Calculations with SevenNet-0 in SevenNet 0.13.0 were carried out for 19 crystals of four elements. The resulting volume per atom, elastic constant C12 and Young's modulus are summarized in the table.

| crystal | volume per atom (Å³) | C12 (GPa) | Young's modulus (GPa) |
|---|---|---|---|
| Al2CoCuRu2 (P4/mmm) | 13.0 | 185.4 | 149 |
| La2ScAlO6 (R-3) | 12.3 | 137.6 | 126 |
| Sc2AlGaN4 (P4/mmm) | 10.4 | 127.5 | 344 |
| LuMnCoSi2 (I-4m2) | 14.8 | 114.3 | 143 |
| La2TiBiO6 (R3) | 16.2 | 106.1 | 64 |
| CaZnFe4O8 (R3m) | 11.8 | 105.1 | 139 |
| La2YAlO6 (R-3) | 13.4 | 104.5 | 130 |
| Ba2TaAlO6 (P4/mmm) | 13.2 | 100.7 | 238 |
| Si3GeSnC3 (R3m) | 14.1 | 88.3 | 150 |
| Sr2RuSnO6 (P4/mmm) | 13.3 | 85.5 | 175 |
| MgZn2Cd3O6 (P3m1) | 14.6 | 82.7 | 69 |
| ScFeBi2O6 (R3) | 13.4 | 78.7 | 102 |
| NaNiCuS2 (P3m1) | 16.8 | 50.5 | 43 |
| Li2NbBiO6 (R-3) | 11.8 | 47.6 | 144 |
| AlGaIn3P5 (R3m) | 24.1 | 44.8 | 73 |
| MgZnCd2S4 (R3m) | 23.8 | 41.4 | 52 |
| MgHgTeSe (P3m1) | 32.4 | 32.3 | 27 |
| AlGa3In2Sb6 (P3m1) | 32.2 | 31.6 | 37 |
| CaIn2SbP (P6_3mc) | 29.3 | 30.8 | 37 |

The largest volume per atom in the table is found for MgHgTeSe (32.4 Å³), and the smallest volume per atom for Sc2AlGaN4 (10.4 Å³). An inverse relation between Young's modulus and volume per atom is seen: the crystals with a higher Young's modulus mostly show a smaller volume per atom.

One deviation is seen for Si3GeSnC3 compared with La2ScAlO6: the Young's modulus is higher for Si3GeSnC3 (150 GPa) than for La2ScAlO6 (126 GPa), whereas the volume per atom of Si3GeSnC3 (14.1 Å³) is larger than that of La2ScAlO6 (12.3 Å³). The 3 crystals that contain indium have a mean volume per atom of 28.5 Å³, compared with 15.3 Å³ for the remaining crystals.